The table lists surface energy, mean nearest-neighbour distance and density of states near the Fermi level for 9 films that contain silver. I calculated all values with LDA in VASP 6.6.1.

\begin{tabular}{lrrrrr}
\hline
crystal & crystal structure & film & surface energy (J/m²) & mean nearest-neighbour distance (Å) & DOS within 0.2 eV of the Fermi level (states/eV per atom) \\
\hline
Ag3Sn(100) & Pmmn & 9.5 Å & 0.848 & 2.866 & 0.2 \\
Ti2Ag(001) & I4/mmm & 11.9 Å & 3.034 & 2.789 & 1.6 \\
Al2CuAg(110) & P4mm & 4.0 Å & 1.293 & 2.567 & 0.4 \\
CoAgSb2(10-10) & P-3m1 & 3.5 Å & 0.950 & 2.531 & 1.1 \\
SrCuAgSi(11-20) & R3m & 6.3 Å & 1.040 & 2.518 & 0.5 \\
CoCuAg(110) & I4mm & 5.5 Å & 1.812 & 2.454 & 1.3 \\
CoAg(11-20) & WC type & 7.9 Å & 1.335 & 2.399 & 1.1 \\
Ti3AgS3(0001) & P6\_3/mmc & 6.7 Å & 1.068 & 2.344 & 1.1 \\
Ag2F(10-10) & CdI2 type & 7.5 Å & 0.946 & 2.311 & 0.2 \\
\hline
\end{tabular}

Crystals with a higher surface energy mostly have a higher density of states near the Fermi level too. One exception: Al2CuAg(110) has a higher surface energy than CoAgSb2(10-10), 1.293 J/m² against 0.950 J/m², but its density of states near the Fermi level is lower, 0.4 states/eV per atom against 1.1 states/eV per atom. The 3 crystals that contain cobalt have a mean density of states near the Fermi level of 1.2 states/eV per atom. The others average 0.7 states/eV per atom.